### Density of states near the Fermi level and work function in films that contain nickel

For 16 films that contain nickel, the table gives the density of states near the Fermi level and work function as calculated with r2SCAN in the unnamed code. All structures here are relaxed beforehand with PBEsol.

| crystal | crystal structure | film | DOS within 0.2 eV of the Fermi level (states/eV per atom) | work function (eV) |
|---|---|---|---|---|
| Ti2InNi2(100) | P4_2/mnm | 13.7 Å | 0.839 | 3.807 |
| NiPdGe2(010) | Pmc2_1 | 18.0 Å | 0.403 | 4.294 |
| CoNiSi2(010) | Pmc2_1 | 5.7 Å | 0.685 | 4.311 |
| FeNi(110) | P4/mmm | 10.5 Å | 0.740 | 4.575 |
| Ni3Sn2(100) | Pnma | 10.6 Å | 0.631 | 4.639 |
| Al4Ni3(001) | C2/m | 6.2 Å | 0.613 | 4.672 |
| NiPdSi4(11-20) | R-3m | 7.9 Å | 0.271 | 4.688 |
| NiPtSi2(010) | – | 12 Å, Pt at the surface | 0.460 | 4.713 |
| NiPd2IrGe2(100) | P4/nmm | 7.4 Å | 0.480 | 4.757 |
| NiGe(100) | Pnma | 10.6 Å | 0.410 | 4.774 |
| Ni2PtIrSi4(010) | – | 12 Å, Ir at the surface | 0.330 | 4.814 |
| NiRhAs(100) | P4/nmm | 7.1 Å | 0.564 | 4.835 |
| Al2NiRu(110) | – | 10 Å, Al at the surface | 0.471 | 4.857 |
| NiPdSi(010) | Amm2 | 11.2 Å | 0.328 | 4.929 |
| CoNiSi4(001) | C2/m | 19.3 Å | 0.269 | 5.117 |
| Mg3NiO4(10-10) | – | 12 Å, Ni at the surface | 0.179 | 5.479 |

The density of states near the Fermi level is highest for Ti2InNi2(100) and lowest for Mg3NiO4(10-10): 0.839 states/eV per atom against 0.179 states/eV per atom. The work function and the density of states near the Fermi level mostly move in opposite directions in this table. Al2NiRu(110) and NiPdSi4(11-20) break the tendency. The work function is larger for Al2NiRu(110) (4.857 eV, against 4.688 eV), while the density of states near the Fermi level is higher for Al2NiRu(110) (0.471 states/eV per atom, against 0.271 states/eV per atom). With a work function of 4.639 eV for Ni3Sn2(100) and 4.688 eV for NiPdSi4(11-20), the two are close. Their density of states near the Fermi level is not: 0.631 states/eV per atom and 0.271 states/eV per atom.